This covers 12 films that contain arsenic. For each one the table gives minimum direct gap, electron affinity and ionisation energy, calculated with LAK in VASP 6.6.1. The structures were relaxed with PBE before these calculations.

| crystal | crystal structure | film | minimum direct gap (eV) | electron affinity (eV) | ionisation energy (eV) |
|---|---|---|---|---|---|
| RbAsF6(11-20) | R-3 | 11.7 Å | 5.88 | 4.103 | 9.981 |
| Al2AsP(11-20) | P3m1 | 11.9 Å | 2.27 | 3.618 | 5.829 |
| Al3As2P(010) | Imm2 | 18.0 Å | 2.06 | 4.156 | 5.790 |
| Al2GaAs2P(010) | Imm2 | 12.0 Å | 2.26 | 3.922 | 5.645 |
| AlInAsP(11-20) | R3m | 8.2 Å | 2.03 | 3.782 | 5.620 |
| Al3Ga2As5(11-20) | R3m | 8.1 Å | 1.97 | 3.916 | 5.524 |
| AlGa2As3(100) | I-4m2 | 6.1 Å | 1.18 | 4.661 | 5.421 |
| Al2GaSb2As(11-20) | P3m1 | 6.4 Å | 0.57 | 4.663 | 5.138 |
| Ga2SbAs(11-20) | P3m1 | 10.6 Å | 1.08 | 3.879 | 4.960 |
| Al3Ga3Bi2SbAs3(010) | Cm | 6.4 Å | 0.54 | 4.481 | 4.918 |
| In5Sb3As2(100) | I-4m2 | 6.9 Å | 0.78 | 4.269 | 4.795 |
| Al2BiAs(11-20) | P3m1 | 12.8 Å | 1.10 | 3.516 | 4.481 |

If you sort by minimum direct gap, the ionisation energy mostly rises along with it. A larger minimum direct gap tends to mean a higher ionisation energy. Compare Al2BiAs(11-20) with Al2GaSb2As(11-20). Al2BiAs(11-20) has a larger minimum direct gap (1.10 eV against 0.57 eV). Its ionisation energy, though, is lower: 4.481 eV against 5.138 eV. I split the table. The 4 crystals that contain antimony average 0.74 eV in minimum direct gap. The remaining ones average 2.34 eV.